Table of electron affinity, minimum direct gap and surface energy for films with (100) faces that contain sulfur

We ran PBEsol calculations in GPAW for 21 films with (100) faces that contain sulfur and report their electron affinity, minimum direct gap and surface energy in the following table.

| crystal | crystal structure | film | electron affinity (eV) | minimum direct gap (eV) | surface energy (J/m²) |
|---|---|---|---|---|---|
| RbLiS(100) | P4/nmm | 8.7 Å | 1.5 | 2.278 | 0.41 |
| KLiZnS2(100) | I-4m2 | 3.9 Å | 2.1 | 2.606 | 0.39 |
| Rb2S3(100) | Cmc2_1 | 7.4 Å | 2.8 | 1.653 | 0.22 |
| AgAuS(100) | Cmcm | 4.5 Å | 3.2 | 2.108 | 0.22 |
| Bi2SO2(100) | I4/mmm | 3.8 Å | 3.4 | 1.664 | 0.40 |
| Zn2SeS(100) | Pmn2_1 | 7.8 Å | 3.6 | 2.424 | 0.40 |
| Zn5SeS4(100) | Imm2 | 7.7 Å | 3.6 | 2.346 | 0.50 |
| Pb4TeSe2S(100) | I4/mmm | 15.4 Å | 3.8 | 0.348 | 0.29 |
| Zn2CdSeS2(100) | Imm2 | 5.9 Å | 3.9 | 1.872 | 0.47 |
| CuAgAs2S2(100) | Pmn2_1 | 5.7 Å | 4.0 | 1.057 | 0.37 |
| Pb3Te2S(100) | I4/mmm | 8.9 Å | 4.1 | 0.747 | 0.22 |
| Cd2SeS(100) | Pmn2_1 | 6.3 Å | 4.1 | 1.603 | 0.41 |
| Zn2HgSeS2(100) | Imm2 | 7.9 Å | 4.2 | 1.541 | 0.35 |
| ZnCd2S3(100) | C2 | 12.0 Å | 4.3 | 1.680 | 0.46 |
| Cu2GeSe2S(100) | Cmc2_1 | 17.3 Å | 4.5 | 0.316 | 0.23 |
| TiAg4S4(100) | I-42m | 8.8 Å | 4.8 | 0.638 | 0.61 |
| In2TeS(100) | Pmn2_1 | 6.3 Å | 4.8 | 0.249 | 0.51 |
| GaInSeS(100) | Pmn2_1 | 5.8 Å | 4.8 | 0.616 | 0.62 |
| GaInS3(100) | C2/m | 8.0 Å | 5.3 | 1.688 | 0.29 |
| AlGaS3(100) | C2/m | 7.6 Å | 5.5 | 0.802 | 0.15 |
| HfSnS4(100) | P2_1 | 12.4 Å | 5.9 | 0.626 | 0.53 |

At the top of the range in electron affinity sits HfSnS4(100) with 5.9 eV, and at the bottom RbLiS(100) with 1.5 eV. In most cases, the crystal with the larger minimum direct gap has the smaller electron affinity. An example that does not fit is GaInS3(100), whose minimum direct gap (1.688 eV) is larger than that of Pb4TeSe2S(100) (0.348 eV), although its electron affinity (5.3 eV) is larger than that of Pb4TeSe2S(100) (3.8 eV). With 1.664 eV and 1.688 eV, Bi2SO2(100) and GaInS3(100) are nearly equal in minimum direct gap, yet the electron affinity is 3.4 eV for Bi2SO2(100) and 5.3 eV for GaInS3(100).